Below are 8 crystals of four elements with their effective hole mass and band gap. The values were calculated with PW91, using SIESTA 5.4.2. The geometries come from a prior relaxation with LDA. The mean atomic mass column comes from the formula, not from the calculations.

| crystal | hole mass (mₑ) | mean atomic mass (u) | band gap (eV) |
|---|---|---|---|
| MgCdPF (P-6m2) | 0.686 | 47 | 0.64 |
| Al2Ga2P3N (I-42m) | 0.554 | 38 | 0.90 |
| Zn5CdSe3S3 (Cm) | 0.379 | 64 | 1.46 |
| ZrTi2Pb3O9 (P4mm) | 0.494 | 64 | 1.56 |
| TiPbBi2O6 (R3) | 0.879 | 77 | 1.95 |
| SnPbBi2O6 (R3) | 1.301 | 84 | 2.08 |
| HfPbBi2O6 (R3) | 0.872 | 90 | 2.13 |
| ZrPbBi2O6 (R3) | 0.835 | 81 | 2.14 |

In most cases, the crystal with the larger band gap also has the higher mean atomic mass. Not every pair follows the tendency. Al2Ga2P3N has a larger band gap than MgCdPF (0.90 eV against 0.64 eV), yet its mean atomic mass of 38 u is lower than the 47 u of MgCdPF.

Down one group, with the rest of the formula fixed, the band gap has no consistent direction: TiPbBi2O6 1.95 eV, ZrPbBi2O6 2.14 eV, HfPbBi2O6 2.13 eV. Of the crystals in the table, ZrPbBi2O6 has the largest band gap, 2.14 eV, and MgCdPF the smallest band gap, 0.64 eV. Whether each of these crystals can actually be made is not something these calculations show. Some are known only on paper.